# Computed bulk modulus, effective hole mass and Poisson's ratio, crystals that contain boron

The table below gives calculated bulk modulus, effective hole mass and Poisson's ratio for 6 crystals that contain boron, obtained with PBE+D3(BJ) as implemented in VASP 6.6.1.

```
crystal       structure  bulk modulus (GPa)  hole mass (mₑ)  Poisson's ratio
GaBP2               R3m              108.94             0.3             0.20
B2PN               C2/m               95.69             0.5             0.23
AlB3PN3            Pmm2              103.57             0.8             0.25
AlBAsN            P-6m2               80.62             0.2             0.26
Al2GaB3As3N3      P-62m               78.69             0.2             0.26
AlGa2B3As3N3      P-62m               76.85             0.2             0.26
```

In most cases, the entries with a larger effective hole mass are also those with a higher bulk modulus. B2PN and GaBP2 go against this tendency. The effective hole mass of B2PN is larger (0.5 mₑ compared with 0.3 mₑ), but its bulk modulus, at 95.69 GPa, is lower than the 108.94 GPa of GaBP2. Taking only the 3 crystals that contain phosphorus, the mean effective hole mass comes to 0.5 mₑ. The other crystals give a mean of 0.2 mₑ.